### Minimum direct gap and mean nearest-neighbour distance across films that contain antimony

The table lists the minimum direct gap and mean nearest-neighbour distance of 17 films that contain antimony, all calculated with PBE in Quantum ESPRESSO.

```json
[
  {"crystal": "SrSb2O6(11-20)", "crystal structure": "P-31m", "film": "10.7 Å", "minimum direct gap (eV)": 2.03, "mean nearest-neighbour distance (Å)": 2.03},
  {"crystal": "Sr4Sb2O(100)", "crystal structure": "I4/mmm", "film": "10.0 Å", "minimum direct gap (eV)": 0.39, "mean nearest-neighbour distance (Å)": 2.86},
  {"crystal": "Ga2SbAs(110)", "crystal structure": "–", "film": "9 Å, As at the surface", "minimum direct gap (eV)": 0.67, "mean nearest-neighbour distance (Å)": 2.56},
  {"crystal": "CdSb(001)", "crystal structure": "Pbca", "film": "13.1 Å", "minimum direct gap (eV)": 0.49, "mean nearest-neighbour distance (Å)": 2.83},
  {"crystal": "La2AgIrSb2(11-20)", "crystal structure": "R3m", "film": "9.5 Å", "minimum direct gap (eV)": 0.33, "mean nearest-neighbour distance (Å)": 2.76},
  {"crystal": "In4SbAsP2(010)", "crystal structure": "Cm", "film": "6.6 Å", "minimum direct gap (eV)": 0.79, "mean nearest-neighbour distance (Å)": 2.62},
  {"crystal": "In2SbP(11-20)", "crystal structure": "R3m", "film": "8.9 Å", "minimum direct gap (eV)": 0.84, "mean nearest-neighbour distance (Å)": 2.64},
  {"crystal": "In2SbAs(110)", "crystal structure": "–", "film": "9 Å, As at the surface", "minimum direct gap (eV)": 0.57, "mean nearest-neighbour distance (Å)": 2.74},
  {"crystal": "AlSb(110)", "crystal structure": "zinc blende", "film": "8.8 Å", "minimum direct gap (eV)": 1.29, "mean nearest-neighbour distance (Å)": 2.68},
  {"crystal": "MgSb2O6(100)", "crystal structure": "P4_2/mnm", "film": "4.7 Å", "minimum direct gap (eV)": 1.70, "mean nearest-neighbour distance (Å)": 1.96},
  {"crystal": "In3Sb2P(11-20)", "crystal structure": "P3m1", "film": "9.1 Å", "minimum direct gap (eV)": 0.79, "mean nearest-neighbour distance (Å)": 2.71},
  {"crystal": "BiSb(010)", "crystal structure": "P2_1/m", "film": "6.7 Å", "minimum direct gap (eV)": 0.54, "mean nearest-neighbour distance (Å)": 2.88},
  {"crystal": "InSb(110)", "crystal structure": "zinc blende", "film": "9.4 Å", "minimum direct gap (eV)": 0.71, "mean nearest-neighbour distance (Å)": 2.86},
  {"crystal": "In2BiSb(11-20)", "crystal structure": "R3m", "film": "7.2 Å", "minimum direct gap (eV)": 0.26, "mean nearest-neighbour distance (Å)": 2.90},
  {"crystal": "GaAgSbCl(11-20)", "crystal structure": "R3m", "film": "8.7 Å", "minimum direct gap (eV)": 1.55, "mean nearest-neighbour distance (Å)": 2.50},
  {"crystal": "LaSbSe2O(100)", "crystal structure": "P4/nmm", "film": "4.1 Å", "minimum direct gap (eV)": 1.12, "mean nearest-neighbour distance (Å)": 2.47},
  {"crystal": "AlGa3Sb2As2(11-20)", "crystal structure": "P3m1", "film": "6.3 Å", "minimum direct gap (eV)": 0.50, "mean nearest-neighbour distance (Å)": 2.52}
]
```

In2BiSb(11-20) has the smallest minimum direct gap of the set and SrSb2O6(11-20) the largest, with 0.26 eV and 2.03 eV. On the whole, the minimum direct gap falls as the mean nearest-neighbour distance rises: where the mean nearest-neighbour distance is larger, the minimum direct gap is mostly smaller. Compare In3Sb2P(11-20) with AlGa3Sb2As2(11-20): the mean nearest-neighbour distance of In3Sb2P(11-20), 2.71 Å, exceeds that of AlGa3Sb2As2(11-20), 2.52 Å, yet the minimum direct gap of In3Sb2P(11-20), 0.79 eV, is larger than the 0.50 eV of AlGa3Sb2As2(11-20).